# Minimum direct gaps, computed for crystals of four elements

VASP calculations with HSEsol supplied the minimum direct gaps of the 11 crystals of four elements tabulated below. The geometries used here come from an earlier relaxation with r2SCAN. Being fixed by the formula, the mean atomic mass is listed for reference and was not calculated.

```
crystal	structure	mean atomic mass (u)	minimum direct gap (eV)
Ag2HgSiTe4	I-42m	119.35	0.52
Zn6Te2Se3S	P3m1	76.37	1.29
HfTi2Pb3O9	Cmmm	69.32	3.27
ZnAlSbS	R3m	61.55	0.53
Y2ScIn3N6	C2	54.27	2.34
Mg2ZnCd3S6	P2/m	53.63	1.86
Sr2TaAlO6	Fm-3m	47.92	5.08
Zn2AlIn3O8	R-3m	45.01	3.20
Sr2MgTeO6	Fm-3m	42.31	4.20
SiGeSn2O8	C2/m	38.84	3.29
Rb2KAlF6	Fm-3m	35.10	8.80
```

Crystals with a higher mean atomic mass tend to have a smaller minimum direct gap. Against the trend, HfTi2Pb3O9 combines a higher mean atomic mass than Mg2ZnCd3S6 (69.32 u versus 53.63 u) with a larger minimum direct gap (3.27 eV versus 1.86 eV). A mean minimum direct gap of 1.23 eV holds for the 3 crystals that contain sulfur. For the remaining crystals it is 3.84 eV.